# Change in volume per atom and distance to the site's neighbours calculated for nickel-doped crystals that contain tellurium

In this example, 7 nickel-doped crystals that contain tellurium are compared. Their change in volume per atom and distance to the site's neighbours were calculated with r2SCAN, using the unnamed plane-wave code.

```
crystal    crystal structure                      defect  change in volume (%)  mean distance to neighbours (Å)
HgTe             zinc blende  Ni-doped, cell of 32 atoms                  -2.4                           2.5369
LiInTe2                I-42d  Ni-doped, cell of 32 atoms                  -1.9                           2.5608
ZnTe                wurtzite  Ni-doped, cell of 36 atoms                  -0.7                           2.5668
PdTe2              CdI2 type  Ni-doped, cell of 27 atoms                  -0.7                           2.6083
PbTe               rock salt  Ni-doped, cell of 32 atoms                  -0.5                           3.1686
CoTe2                   Pnnm  Ni-doped, cell of 24 atoms                   0.6                           2.6173
Li2ZrTeO6                 R3  Ni-doped, cell of 40 atoms                   1.5                           2.0339
```

In this table, change in volume per atom and distance to the site's neighbours are not related in any clear way. For Ni-doped Li2ZrTeO6, the change in volume per atom is largest in the table, at 1.5 %. For Ni-doped HgTe, it is smallest, at -2.4 %.